### Survey of band gap and ionisation energy across films with (100) faces

Listed below are the band gap and ionisation energy of 10 films with (100) faces, as obtained from calculations at the PBE level with CP2K. The calculations were performed on structures that had been relaxed with PBEsol beforehand.

| crystal | crystal structure | film | band gap (eV) | ionisation energy (eV) |
|---|---|---|---|---|
| SrBrF(100) | P4/nmm | 4.2 Å | 4.89 | 7.29 |
| BaCO3(100) | C2/m | 10.1 Å | 3.91 | 5.24 |
| LaYV2O8(100) | I-4m2 | 10.9 Å | 2.78 | 7.07 |
| ZrGeO4(100) | I-4m2 | 5.7 Å | 2.64 | 6.30 |
| ScNbO4(100) | Pmn2_1 | 6.8 Å | 2.48 | 6.07 |
| RbAuO2(100) | Cmcm | 4.7 Å | 1.61 | 3.15 |
| Sc3Al2N5(100) | C2/m | 13.2 Å | 0.93 | 4.04 |
| Hf4P4C(100) | I4/mmm | 4.5 Å | 0.57 | 4.45 |
| Sn2Pb3Te4Se(100) | I4mm | 8.9 Å | 0.45 | 4.51 |
| CoSbS(100) | Pmn2_1 | 3.6 Å | 0.23 | 4.80 |

A positive relation between ionisation energy and band gap is apparent. Crystals whose ionisation energy is higher generally have a larger band gap, though not in every case. CoSbS(100) and RbAuO2(100) go against this tendency. CoSbS(100) has the higher ionisation energy of the two (4.80 eV against 3.15 eV). Yet its band gap is smaller: 0.23 eV against 1.61 eV. SrBrF(100) shows the highest ionisation energy in the set, 7.29 eV, while the lowest ionisation energy, 3.15 eV, is found for RbAuO2(100).